# Crystals that contain titanium compared by Grüneisen parameter, heat capacity at 300 K and linear thermal expansion coefficient at 300 K

Values: Grüneisen parameter, heat capacity at 300 K and linear thermal expansion coefficient at 300 K of 8 crystals that contain titanium, obtained from PET-OMAD-S calculations run in UPET.

| crystal | Grüneisen parameter at 300 K | isobaric heat capacity at 300 K (J/(K·mol of atoms)) | linear thermal expansion at 300 K (×10⁻⁶/K) |
|---|---|---|---|
| TiZnIr2 (P4/mmm) | 2.347 | 24.0 | 10 |
| TiMoN2 (P-6m2) | 1.591 | 18.3 | 6 |
| TiSe (WC type) | 1.579 | 23.0 | 10 |
| MgTiSe3 (R-3) | 1.459 | 24.1 | 14 |
| Ti3Al (Cu3Au type) | 1.287 | 23.2 | 10 |
| Ti3AlB (Pm-3m) | 1.275 | 20.7 | 7 |
| ZrTi2B6 (R-3m) | 0.954 | 15.5 | 4 |
| TiO2 (C2/m) | 0.837 | 18.8 | 4 |

Broadly, heat capacity at 300 K and linear thermal expansion coefficient at 300 K rise together, so a higher heat capacity at 300 K usually means a larger linear thermal expansion coefficient at 300 K. Compare TiO2 and TiMoN2: the heat capacity at 300 K is 18.8 J/(K·mol of atoms) against 18.3 J/(K·mol of atoms), so higher for TiO2, but the linear thermal expansion coefficient at 300 K of TiO2, 4 ×10⁻⁶/K, is smaller than the 6 ×10⁻⁶/K of TiMoN2.